### Crystals that contain gallium compared by band gap and formation energy

We calculate the band gap and formation energy of 15 crystals that contain gallium. We use PBEsol and run the calculations in VASP. The table below shows the results. We list the mean atomic mass for comparison. It comes from the formula, not from the calculations.

<table>
<tr><th>crystal</th><th>mean atomic mass (u)</th><th>band gap (eV)</th><th>formation energy (eV/atom)</th></tr>
<tr><td>Na3Al3Ga2N6 (P-6)</td><td>27</td><td>0.0</td><td>-0.1879</td></tr>
<tr><td>Ga3AsP2O12 (C2)</td><td>30</td><td>3.7</td><td>-1.9859</td></tr>
<tr><td>Sc6GaN7 (C2/m)</td><td>31</td><td>0.2</td><td>-1.7914</td></tr>
<tr><td>AlGa2InO6 (P-3m1)</td><td>38</td><td>2.2</td><td>-2.0827</td></tr>
<tr><td>YScGaInN4 (R3m)</td><td>47</td><td>0.9</td><td>-0.9409</td></tr>
<tr><td>ScGaIn2N4 (R-3m)</td><td>50</td><td>1.2</td><td>-0.4510</td></tr>
<tr><td>AlGa2In3AsN5 (P3m1)</td><td>55</td><td>0.0</td><td>-0.2095</td></tr>
<tr><td>Ga2SeS2 (Imm2)</td><td>57</td><td>0.6</td><td>-0.6301</td></tr>
<tr><td>Y2GaP3 (P-6m2)</td><td>57</td><td>0.0</td><td>-0.8923</td></tr>
<tr><td>GaIn3N4 (Pm)</td><td>59</td><td>0.0</td><td>-0.1435</td></tr>
<tr><td>GaCoCuRu (P4mm)</td><td>73</td><td>0.0</td><td>0.0454</td></tr>
<tr><td>Ga2Fe3Mo3 (R-3m)</td><td>74</td><td>0.0</td><td>-0.0163</td></tr>
<tr><td>AlGa2In3Sb6 (Cm)</td><td>103</td><td>0.0</td><td>-0.0776</td></tr>
<tr><td>Ga3Bi2Sb (P3m1)</td><td>125</td><td>0.0</td><td>0.0018</td></tr>
<tr><td>Ga2Pt9Sn (P-3m1)</td><td>168</td><td>0.0</td><td>-0.4372</td></tr>
</table>

As a rule, a higher formation energy comes with a smaller band gap. The rule is a tendency, not a law. An exception is ScGaIn2N4 against Sc6GaN7. Its formation energy is higher (-0.4510 eV/atom against -1.7914 eV/atom), yet its band gap is larger (1.2 eV against 0.2 eV). At the top of the formation energy scale stands GaCoCuRu, with 0.0454 eV/atom. At the bottom stands AlGa2InO6, with -2.0827 eV/atom.

PBEsol tends to give band gaps that are smaller than measured ones. Not every crystal here is known to be makeable. These calculations do not settle that, and some crystals exist only on paper.